We calculated effective electron mass and elastic constant C13 for 12 crystals that contain oxygen with r2SCAN, running VASP 6.6.1. The values follow.

```
crystal    structure  electron mass (mₑ)  C13 (GPa)
TiO2          P6_222                1.21         74
NiO             R-3m                1.06        162
Sc2CuAgO4      P-6m2                0.85         94
GaWBiO6         P312                0.74        102
SiO2        P4_12_12                0.54         -9
CaAs2O6        P-31m                0.47         60
CaTeO4        I4_1/a                0.46         45
GeO2          P3_221                0.41         29
GaAgO2          R-3m                0.35         80
SnSiO4       P-42_1m                0.31        168
MgAs2O6      P-42_1m                0.26        126
GeSnO4       P-42_1m                0.22        160
```

Of all entries, SnSiO4 has the highest elastic constant C13 (168 GPa) and SiO2 the lowest (-9 GPa). No clear link between effective electron mass and elastic constant C13 appears here.